## Table of maximum shift of a host atom and density of states near the Fermi level for point defects in crystals that contain silicon

The table lists the maximum shift of a host atom and density of states near the Fermi level of 7 point defects in crystals that contain silicon, calculated with PBEsol in Quantum ESPRESSO.

```
crystal  crystal structure                                                                        defect  max. shift of a host atom (Å)  DOS within 0.4 eV of the Fermi level (states/eV per atom)
TiSi                  Cmmm  Si-on-Ti antisite, +0.8% biaxial strain in the (010) plane, cell of 32 atoms                           0.23                                                      0.608
Sc5Si3            P6_3/mcm                                    Sc vacancy (8-fold site), cell of 31 atoms                           0.16                                                      0.677
ZrCuSi2             P4/nmm                                           Si-on-Cu antisite, cell of 32 atoms                           0.14                                                      0.239
TaAlSiC                R3m                                                  Si vacancy, cell of 27 atoms                           0.12                                                      0.307
PdPtSi               I-4m2                                                  Pd vacancy, cell of 23 atoms                           0.11                                                      0.393
Ti5Si3            P6_3/mcm                             Si-on-Ti antisite (8-fold site), cell of 32 atoms                           0.09                                                      0.715
ZrTiSi4               Amm2                                           Zr-on-Ti antisite, cell of 30 atoms                           0.07                                                      0.266
```

The highest density of states near the Fermi level in the table belongs to the Si-on-Ti antisite in Ti5Si3, the lowest density of states near the Fermi level to the Si-on-Cu antisite in ZrCuSi2. The density of states near the Fermi level does not follow the maximum shift of a host atom in any recognisable way within this table.